### Calculated density, band gap and effective electron mass for crystals that contain oxygen

Below are the density, band gap and effective electron mass for 14 crystals that contain oxygen, calculated with WC as implemented in SIESTA 5.4.2.

<table>
<tr><th>crystal</th><th>structure</th><th>density (g/cm³)</th><th>band gap (eV)</th><th>electron mass (mₑ)</th></tr>
<tr><td>KNaGa2O4</td><td>P1</td><td>4.799</td><td>2.88</td><td>0.3</td></tr>
<tr><td>KLaSn2O6</td><td>P4/mmm</td><td>6.176</td><td>0.92</td><td>0.2</td></tr>
<tr><td>MgHgSi2S5O</td><td>P1</td><td>4.342</td><td>0.73</td><td>0.2</td></tr>
<tr><td>Ag3AsO3</td><td>R3c</td><td>7.609</td><td>1.91</td><td>1.2</td></tr>
<tr><td>KTlO</td><td>C2/m</td><td>6.160</td><td>1.09</td><td>0.4</td></tr>
<tr><td>NaLaSn2O6</td><td>I-42m</td><td>6.236</td><td>1.51</td><td>0.3</td></tr>
<tr><td>Sc2HfO5</td><td>Cmc2_1</td><td>5.444</td><td>4.61</td><td>1.7</td></tr>
<tr><td>V2O5</td><td>Cm</td><td>3.614</td><td>1.37</td><td>3.7</td></tr>
<tr><td>SrHfO3</td><td>Imma</td><td>7.723</td><td>3.93</td><td>0.6</td></tr>
<tr><td>Li8PbO6</td><td>R-3</td><td>4.173</td><td>2.22</td><td>0.6</td></tr>
<tr><td>ZnCdSiO4</td><td>Imma</td><td>5.813</td><td>1.11</td><td>0.2</td></tr>
<tr><td>Mg3Zn3Cd2O8</td><td>Cm</td><td>4.955</td><td>0.62</td><td>0.2</td></tr>
<tr><td>CaZnO2</td><td>Pmmn</td><td>4.942</td><td>2.58</td><td>0.3</td></tr>
<tr><td>CaZn3O4</td><td>Amm2</td><td>4.636</td><td>1.32</td><td>0.2</td></tr>
</table>

Looking at the band gap, the extremes are Sc2HfO5 at 4.61 eV and Mg3Zn3Cd2O8 at 0.62 eV. On the whole, a larger effective electron mass goes along with a larger band gap in this set. The trend breaks for V2O5 relative to KNaGa2O4, where a larger effective electron mass (3.7 mₑ rather than 0.3 mₑ) comes with a band gap that is smaller, namely 1.37 eV rather than 2.88 eV.